A comparison of elastic constant C12, elastic constant C44 and shear modulus across crystals that contain strontium

For 7 crystals that contain strontium, the elastic constant C12, elastic constant C44 and shear modulus were calculated with PET-OMat-S+D3(BJ) using UPET, and the results are gathered in the following table.

```
crystal             C12 (GPa)  C44 (GPa)  shear modulus (GPa)
BaSrZr2O6 (P4/mmm)       79.2      77.43                   92
SrAlGeH (P3m1)           35.5      46.99                   44
Sr3Se2S (P-6m2)          30.0      30.18                   27
Sr3SbCl3 (Pm-3m)          5.9      12.02                   19
K5Sr2As3 (I4/mmm)        15.7      11.86                   12
Cs5Sr2Sb3 (I4/mmm)       11.8       7.91                    9
SrTe2 (Pa-3)             21.8       3.21                    4
```

Within this set, BaSrZr2O6 has the highest elastic constant C12, at 79.2 GPa, whereas Sr3SbCl3 has the lowest elastic constant C12, at 5.9 GPa. There is a general tendency for the shear modulus to increase along with the elastic constant C12: a higher elastic constant C12 usually goes together with a higher shear modulus. An exception can be seen in SrTe2 compared with Sr3SbCl3, since SrTe2 has a higher elastic constant C12 (21.8 GPa as opposed to 5.9 GPa) but a lower shear modulus (4 GPa as opposed to 19 GPa).